## Table of density, minimum optical phonon frequency and maximum zone-centre phonon frequency without LO shift for crystals of three elements

We calculated the density, minimum optical phonon frequency and maximum zone-centre phonon frequency without LO shift of 10 crystals of three elements with PBE as implemented in Quantum ESPRESSO 7.5, and the values are collected in the table.

```json
[
  {"crystal": "NiCu2Ru", "structure": "P4/mmm", "density (g/cm³)": 9.66, "min. optical phonon at Γ (cm⁻¹)": 152.5, "max. phonon at Γ, no LO shift (cm⁻¹)": 249.7},
  {"crystal": "TiCoAs", "structure": "half-Heusler", "density (g/cm³)": 6.83, "min. optical phonon at Γ (cm⁻¹)": 246.6, "max. phonon at Γ, no LO shift (cm⁻¹)": 278.9},
  {"crystal": "In2AsN", "structure": "Pmn2_1", "density (g/cm³)": 6.09, "min. optical phonon at Γ (cm⁻¹)": 37.0, "max. phonon at Γ, no LO shift (cm⁻¹)": 453.8},
  {"crystal": "ZrGeN2", "structure": "R-3m", "density (g/cm³)": 6.09, "min. optical phonon at Γ (cm⁻¹)": -156.0, "max. phonon at Γ, no LO shift (cm⁻¹)": 526.9},
  {"crystal": "CdPbI4", "structure": "P4/mmm", "density (g/cm³)": 5.76, "min. optical phonon at Γ (cm⁻¹)": -67.9, "max. phonon at Γ, no LO shift (cm⁻¹)": 101.5},
  {"crystal": "ScCuTe2", "structure": "P3m1", "density (g/cm³)": 5.71, "min. optical phonon at Γ (cm⁻¹)": 65.3, "max. phonon at Γ, no LO shift (cm⁻¹)": 220.0},
  {"crystal": "GePbBr4", "structure": "C2/m", "density (g/cm³)": 5.30, "min. optical phonon at Γ (cm⁻¹)": -91.6, "max. phonon at Γ, no LO shift (cm⁻¹)": 115.5},
  {"crystal": "YSc4N5", "structure": "I4/m", "density (g/cm³)": 4.62, "min. optical phonon at Γ (cm⁻¹)": 174.8, "max. phonon at Γ, no LO shift (cm⁻¹)": 553.5},
  {"crystal": "BaBrCl", "structure": "P4/nmm", "density (g/cm³)": 4.20, "min. optical phonon at Γ (cm⁻¹)": 38.8, "max. phonon at Γ, no LO shift (cm⁻¹)": 189.3},
  {"crystal": "ZrSi5C6", "structure": "P3m1", "density (g/cm³)": 3.68, "min. optical phonon at Γ (cm⁻¹)": 18.1, "max. phonon at Γ, no LO shift (cm⁻¹)": 902.1}
]
```

Within this table, the density could not be predicted from the minimum optical phonon frequency. The table reports imaginary phonon frequencies with a negative sign. A structure with any such frequency was taken to be unstable in that form.